# Calculated effective hole mass, band gap and effective electron mass of crystals that contain arsenic

Data: effective hole mass, band gap and effective electron mass of 15 crystals that contain arsenic, each value calculated in GPAW 26.7.0 with GLLB-SC. Before these calculations, the structures were relaxed with PBEsol.

| crystal | structure | hole mass (mₑ) | band gap (eV) | electron mass (mₑ) |
|---|---|---|---|---|
| As2PN5 | Cm | 1.62 | 3.354 | 0.33 |
| BaCa2As2 | Cmc2_1 | 0.48 | 1.850 | 0.42 |
| Tl3AsS3 | R3m | 0.47 | 1.752 | 0.38 |
| Ba4As2O | I4/mmm | 0.42 | 1.905 | 0.31 |
| Ca6AsPN2 | P4/mmm | 0.33 | 2.329 | 0.35 |
| Mg3AsP | P3m1 | 0.32 | 2.377 | 0.35 |
| Al2GaAsP2 | P3m1 | 0.32 | 2.419 | 0.34 |
| AlGaAsP | Pc | 0.30 | 2.036 | 0.14 |
| Al3InAs4 | Pm | 0.30 | 2.149 | 0.32 |
| MgSiAs2 | I-42d | 0.29 | 2.163 | 0.36 |
| BAs | zinc blende | 0.23 | 1.726 | 0.29 |
| Ga2AsP | Cm | 0.22 | 1.669 | 0.17 |
| Al3BAs4 | Amm2 | 0.22 | 0.832 | 0.15 |
| B3BiSbAs | P3m1 | 0.19 | 0.620 | 0.17 |
| Ga3SbAsP | Imm2 | 0.11 | 0.744 | 0.06 |

A larger effective electron mass generally goes with a larger effective hole mass. MgSiAs2 and Ba4As2O run against this tendency. MgSiAs2 has the larger effective electron mass, 0.36 mₑ against 0.31 mₑ, but its effective hole mass, 0.29 mₑ, is smaller than the 0.42 mₑ of Ba4As2O. Highest value of effective hole mass: As2PN5, 1.62 mₑ. Lowest value: Ga3SbAsP, 0.11 mₑ.

These results do not establish that each crystal can be made. Some of the structures exist only on paper.